Summary of layer spacing, minimum direct gap and interlayer binding energy in sheets that contain selenium

Here we give calculated layer spacing, minimum direct gap and interlayer binding energy for 6 sheets that contain selenium. All values come from PBE+D3(BJ) runs in the unnamed code.

```
crystal                     form  layer spacing (Å)  minimum direct gap (eV)  binding energy of the two layers (J/m²)
GaSe        parallel, Se over Se              8.594                    1.733                                   0.1978
HfSe2    turned 180°, Se over Se              6.696                    1.428                                   0.2776
GaInSe2     parallel, Se over Se              8.854                    1.279                                   0.1947
InSe     turned 180°, Se over Se              9.091                    1.264                                   0.1877
WSeS         parallel, S over Se              6.837                    1.144                                   0.3705
ZnSnSe2  turned 180°, Se over Se              8.525                    0.727                                   0.2081
```

Within this set, minimum direct gap and interlayer binding energy appear unrelated. Of all entries, GaSe has the largest minimum direct gap, at 1.733 eV, and ZnSnSe2 the smallest, at 0.727 eV.